Table of volume per atom and density for crystals of space group Pa-3

For 15 crystals of space group Pa-3, the volume per atom and density were calculated in VASP with LDA, and the table collects the results. The mean atomic mass needed no calculation beyond the formula.

| crystal | volume per atom (Å³) | density (g/cm³) | mean atomic mass (u) |
|---|---|---|---|
| MgH2 | 8.825 | 1.65 | 8.8 |
| RuO2 | 9.130 | 8.07 | 44.4 |
| IrO2 | 9.500 | 13.06 | 74.7 |
| MgF2 | 9.576 | 3.60 | 20.8 |
| TaO2 | 10.444 | 11.29 | 71.0 |
| SiS2 | 15.189 | 3.36 | 30.7 |
| NiSe2 | 16.166 | 7.42 | 72.2 |
| TaS2 | 17.818 | 7.61 | 81.7 |
| HfS2 | 19.631 | 6.84 | 80.9 |
| AlAs | 20.570 | 4.11 | 51.0 |
| TaSe2 | 20.622 | 9.10 | 113.0 |
| PtSb2 | 22.181 | 10.95 | 146.2 |
| AuSb2 | 24.346 | 10.01 | 146.8 |
| TaTe2 | 25.638 | 9.42 | 145.4 |
| SnSe2 | 27.663 | 5.54 | 92.2 |

On the whole, the volume per atom rose with the mean atomic mass, though not in every case. IrO2 and SiS2 went against this. IrO2 had the higher mean atomic mass, 74.7 u against 30.7 u, but its volume per atom, 9.500 Å³, was smaller than the 15.189 Å³ of SiS2. The smallest volume per atom in the table belonged to MgH2 (8.825 Å³), the largest to SnSe2 (27.663 Å³).